Calculated net spin moment per atom, degree of spin polarisation near the Fermi level and density of states near the Fermi level of crystals with the Heusler structure

The table covers 13 crystals with the Heusler structure. Each row gives the net spin moment per atom, degree of spin polarisation near the Fermi level and density of states near the Fermi level as calculated with PBE in FLEUR. All geometries come from an earlier relaxation with PBEsol.

```
crystal  net moment per atom (μB)  degree of spin polarisation (%)  DOS within 0.2 eV of the Fermi level (states/eV per atom)
FeNi2Si                     0.761                               43                                                        0.8
VMn2Si                      0.207                               44                                                        0.7
CrAlFe2                     0.243                               88                                                        0.9
TbZn2Al                     1.435                               86                                                        2.1
MnNi2P                      0.955                                6                                                        0.6
LuMnRh2                     1.098                               45                                                        0.5
AlFe2Mo                     0.201                               84                                                        0.9
CoAg2Sn                     0.363                               68                                                        1.0
VBeFe2                      0.209                               67                                                        0.8
MnGaPt2                     1.020                               18                                                        0.5
GaCoRe2                     0.295                               48                                                        1.3
TmInAu2                     0.337                               86                                                        3.3
Mn2CoRh                     2.013                               79                                                        0.7
```

Split the table into the 5 crystals that contain manganese and the others: the mean density of states near the Fermi level is 0.6 states/eV per atom for the first group and 1.4 states/eV per atom for the second. There is a tendency for the degree of spin polarisation near the Fermi level to be higher where the density of states near the Fermi level is higher. GaCoRe2 and Mn2CoRh go against this: the density of states near the Fermi level of GaCoRe2 is higher (1.3 states/eV per atom against 0.7 states/eV per atom), yet its degree of spin polarisation near the Fermi level is lower (48 % against 79 %).